### Crystals that contain titanium and their calculated shear modulus and elastic constant C33

Calculated values of the shear modulus and elastic constant C33 are reported here for 13 crystals that contain titanium. All calculations used MACE-MPA-0 as implemented in MACE.

```json
[
  {"crystal": "Ti7Al4Ag3", "structure": "P4mm", "shear modulus (GPa)": 56.81, "C33 (GPa)": 179.1},
  {"crystal": "TiAlCo6", "structure": "P4/mmm", "shear modulus (GPa)": 55.30, "C33 (GPa)": 183.3},
  {"crystal": "TiTa2Ru3", "structure": "P4/mmm", "shear modulus (GPa)": 65.74, "C33 (GPa)": 265.6},
  {"crystal": "ZrHfTiGeO8", "structure": "I-4", "shear modulus (GPa)": 31.14, "C33 (GPa)": 282.0},
  {"crystal": "SrTi3O6", "structure": "P4/mmm", "shear modulus (GPa)": 26.80, "C33 (GPa)": 303.6},
  {"crystal": "ZrTiMoN3", "structure": "I4mm", "shear modulus (GPa)": 101.81, "C33 (GPa)": 324.8},
  {"crystal": "TiCo6Mo", "structure": "P-6m2", "shear modulus (GPa)": 90.20, "C33 (GPa)": 348.4},
  {"crystal": "Ti3N2", "structure": "R-3m", "shear modulus (GPa)": 74.97, "C33 (GPa)": 397.8},
  {"crystal": "ZrTi3TaN5", "structure": "I4mm", "shear modulus (GPa)": 121.23, "C33 (GPa)": 411.9},
  {"crystal": "ZrTi3CrN5", "structure": "I4mm", "shear modulus (GPa)": 124.17, "C33 (GPa)": 445.6},
  {"crystal": "ZrTiC2", "structure": "P4/mmm", "shear modulus (GPa)": 172.47, "C33 (GPa)": 485.0},
  {"crystal": "TiNbO4", "structure": "P4/mmm", "shear modulus (GPa)": 57.59, "C33 (GPa)": 503.3},
  {"crystal": "TiVC2", "structure": "P4/mmm", "shear modulus (GPa)": 195.38, "C33 (GPa)": 671.9}
]
```

In general, the elastic constant C33 is higher where the shear modulus is higher, although the trend is not strict. ZrTiMoN3 and TiNbO4 run against this tendency. The shear modulus of ZrTiMoN3 is higher (101.81 GPa against 57.59 GPa), yet its elastic constant C33 is lower (324.8 GPa against 503.3 GPa). Averaged over the 3 crystals that contain oxygen, the shear modulus is 38.51 GPa. For the remaining crystals the mean is 105.81 GPa. Ti7Al4Ag3 (shear modulus 56.81 GPa, elastic constant C33 179.1 GPa) and TiNbO4 (shear modulus 57.59 GPa, elastic constant C33 503.3 GPa) are nearly matched in the first property and distinct in the second. Among the crystals listed, TiVC2 has the highest shear modulus (195.38 GPa) and SrTi3O6 the lowest (26.80 GPa).